Listed below are the surface energy and electron affinity of 16 films that contain gallium. The values were calculated with VASP 6.6.1 at the PBE level.

| crystal | crystal structure | film | surface energy (J/m²) | electron affinity (eV) |
|---|---|---|---|---|
| GaAuAsP(11-20) | R3m | 7.8 Å | 0.39 | 4.60 |
| AlGa2Sb3(11-20) | P3m1 | 6.6 Å | 0.50 | 4.59 |
| GaAuTeS(11-20) | R3m | 6.4 Å | 0.15 | 4.51 |
| AlGaO3(100) | C2/m | 5.2 Å | 0.57 | 4.42 |
| GaAs(11-20) | wurtzite | 6.1 Å | 0.52 | 4.40 |
| Ga2Te3(010) | Cc | 12.9 Å | 0.25 | 4.31 |
| GaIn2Sb3(010) | Imm2 | 13.8 Å | 0.38 | 4.19 |
| GaInAsP(11-20) | R3m | 10.3 Å | 0.49 | 4.08 |
| GaIn2As3(11-20) | P3m1 | 8.5 Å | 0.43 | 4.06 |
| Ga3SbP2(010) | Imm2 | 18.2 Å | 0.73 | 4.04 |
| GaAlSb2(11-20) | R3m | 8.8 Å | 0.49 | 3.97 |
| GaP(11-20) | wurtzite | 11.6 Å | 0.65 | 3.89 |
| Ga2InAs3(11-20) | P3m1 | 4.2 Å | 0.38 | 3.70 |
| LiGaSe2(11-20) | R3m | 4.1 Å | 0.17 | 3.69 |
| Al2Ga2SbAs3(11-20) | R3m | 4.2 Å | 0.43 | 3.67 |
| BaGa2As2(010) | P2_1/c | 20.2 Å | 0.74 | 3.55 |

The highest surface energy is found for BaGa2As2(010) (0.74 J/m²), the lowest for GaAuTeS(11-20) (0.15 J/m²). Within this table, the surface energy shows no systematic dependence on the electron affinity. A close match in electron affinity between LiGaSe2(11-20) (3.69 eV) and Al2Ga2SbAs3(11-20) (3.67 eV) is not reflected in the surface energy, which amounts to 0.17 J/m² and 0.43 J/m², respectively.